# Computed minimum direct gaps for crystals that contain lithium

For 13 crystals that contain lithium, the table gives minimum direct gaps as calculated with HSEsol in VASP 6.6.1. All structures come from an earlier relaxation with PBE, a different method. The mean atomic mass needs no calculation of the crystal, since the formula fixes it.

| crystal | structure | minimum direct gap (eV) | mean atomic mass (u) |
|---|---|---|---|
| LiMgP | P-62m | 1.2 | 20.74 |
| LiMgN | half-Heusler | 3.4 | 15.08 |
| Li4Br3Cl | Pm-3m | 6.3 | 37.87 |
| Li5HfP3 | C2/c | 1.7 | 34.01 |
| Li2BiSbO6 | P4/m | 1.4 | 44.06 |
| CsLiCrO4 | F-43m | 4.2 | 36.55 |
| LiNiIO6 | P312 | 2.9 | 32.06 |
| Li5ZrP3 | C2/c | 1.5 | 24.32 |
| Li5TiP3 | C2/c | 1.5 | 19.50 |
| LiInTe2 | P-4m2 | 1.4 | 94.24 |
| LiAgF2 | Pmn2_1 | 3.4 | 38.20 |
| Li3Sb | Fm-3m | 3.0 | 35.65 |
| LiNiBrO6 | P312 | 2.9 | 26.84 |

At the top of the range, Li4Br3Cl reaches a minimum direct gap of 6.3 eV. At the bottom stands LiMgP with 1.2 eV. Across the table, the minimum direct gap and the mean atomic mass vary without a clear connection. A mean minimum direct gap of 1.5 eV belongs to the 4 crystals that contain phosphorus. For the remaining crystals it is 3.2 eV.